**Net spin moment per atom and work function of films with (111) faces**

This table contains 7 films with (111) faces with their net spin moment per atom and work function, calculated with LDA in Quantum ESPRESSO.

```
crystal	crystal structure	film	net moment per atom (μB)	work function (eV)
MnPt3(111)	Cu3Au type	6.7 Å	1.1	5.698
Ni5Pd2(111)	–	14 Å, Pd at the surface	0.5	5.592
Ni5Ru2(111)	–	14 Å, Ru at the surface	0.3	5.591
Ni(111)	–	14 Å, Ni at the surface	0.6	5.494
FeNi3(111)	Cu3Au type	6.0 Å	1.2	5.451
Fe2Au3(111)	–	12 Å, Fe at the surface	1.2	4.819
Fe(111)	bcc	12.7 Å	2.0	4.569
```

The data show a general tendency for net spin moment per atom to fall as work function rises. MnPt3(111) and Ni5Ru2(111) do not follow this tendency. The work function of MnPt3(111) is larger (5.698 eV vs. 5.591 eV), yet its net spin moment per atom is larger than that of Ni5Ru2(111) (1.1 μB vs. 0.3 μB). The 3 crystals that contain iron have a mean work function of 4.946 eV. For the others, the mean is 5.594 eV.